### Volume per atom and density across crystals of space group P6/mmm

The table lists 10 crystals of space group P6/mmm with their volume per atom and density. I calculated all values with MACE-MPA-0 in MACE.

| crystal | volume per atom (Å³) | density (g/cm³) |
|---|---|---|
| YAl3Ru2 | 17.268 | 5.962 |
| ZrCo3B2 | 10.282 | 7.796 |
| LaGa2Pt3 | 18.600 | 12.850 |
| CrB2 | 7.520 | 5.418 |
| ThNi5 | 14.078 | 10.331 |
| Cs2Zn3TeN2 | 30.155 | 4.251 |
| LuRu5 | 16.637 | 11.317 |
| HfAl2Co3 | 13.600 | 8.328 |
| Lu2O3 | 17.185 | 7.690 |
| LaCu5 | 16.164 | 7.819 |

- Sorting by volume per atom does not bring the density into any recognisable order.
- I compute density as mean atomic mass over volume per atom, in u per Å³, and convert to g/cm³ with a factor of 1.6605.
- I find the largest volume per atom for Cs2Zn3TeN2 (30.155 Å³) and the smallest for CrB2 (7.520 Å³).